We calculate the band gap, lattice parameter a and formation energy of 13 crystals of space group P31m that contain nitrogen with PBE in the unnamed code, and the table below gives the results. The mean atomic mass does not come from the calculations: it follows from the formula.

```json
[
  {"crystal": "AlGa5N6", "band gap (eV)": 2.09, "a (Å)": 5.55, "formation energy (eV/atom)": -0.5968, "mean atomic mass (u)": 38.3},
  {"crystal": "Mg2ZnSi3N6", "band gap (eV)": 1.21, "a (Å)": 5.35, "formation energy (eV/atom)": -0.6822, "mean atomic mass (u)": 23.5},
  {"crystal": "MgZn2Si3N6", "band gap (eV)": 0.93, "a (Å)": 5.33, "formation energy (eV/atom)": -0.5605, "mean atomic mass (u)": 26.9},
  {"crystal": "Al6As3P2N", "band gap (eV)": 0.72, "a (Å)": 6.62, "formation energy (eV/atom)": -0.5655, "mean atomic mass (u)": 38.6},
  {"crystal": "Ga2InB3P3N3", "band gap (eV)": 0.25, "a (Å)": 5.66, "formation energy (eV/atom)": -0.3005, "mean atomic mass (u)": 35.1},
  {"crystal": "B6SbP2N3", "band gap (eV)": 0.00, "a (Å)": 5.19, "formation energy (eV/atom)": 0.1625, "mean atomic mass (u)": 24.2},
  {"crystal": "Zr3HfNb2C3N3", "band gap (eV)": 0.00, "a (Å)": 5.49, "formation energy (eV/atom)": -1.0959, "mean atomic mass (u)": 59.7},
  {"crystal": "Zr3Hf2NbC3N3", "band gap (eV)": 0.00, "a (Å)": 5.54, "formation energy (eV/atom)": -1.1408, "mean atomic mass (u)": 66.8},
  {"crystal": "Al5InP3N3", "band gap (eV)": 0.00, "a (Å)": 6.11, "formation energy (eV/atom)": -0.4833, "mean atomic mass (u)": 32.1},
  {"crystal": "In6As3P2N", "band gap (eV)": 0.00, "a (Å)": 7.23, "formation energy (eV/atom)": -0.1120, "mean atomic mass (u)": 82.5},
  {"crystal": "AlIn5P3N3", "band gap (eV)": 0.00, "a (Å)": 6.55, "formation energy (eV/atom)": 0.0080, "mean atomic mass (u)": 61.3},
  {"crystal": "Ga6As3PN2", "band gap (eV)": 0.00, "a (Å)": 6.48, "formation energy (eV/atom)": -0.1672, "mean atomic mass (u)": 58.5},
  {"crystal": "Ga6As3P2N", "band gap (eV)": 0.00, "a (Å)": 6.67, "formation energy (eV/atom)": -0.2840, "mean atomic mass (u)": 59.9}
]
```

In most cases, a larger lattice parameter a goes with a higher mean atomic mass. The tendency does not hold for Al6As3P2N and Zr3Hf2NbC3N3. Although Al6As3P2N has the larger lattice parameter a of the two, 6.62 Å against 5.54 Å, its mean atomic mass of 38.6 u is lower than the 66.8 u of Zr3Hf2NbC3N3. A second exception involves Al5InP3N3 and Zr3HfNb2C3N3: Al5InP3N3 has the larger lattice parameter a (6.11 Å against 5.49 Å), yet its mean atomic mass is lower than that of Zr3HfNb2C3N3 (32.1 u against 59.7 u). In6As3P2N has the largest lattice parameter a in the table, 7.23 Å, and B6SbP2N3 has the smallest lattice parameter a, 5.19 Å.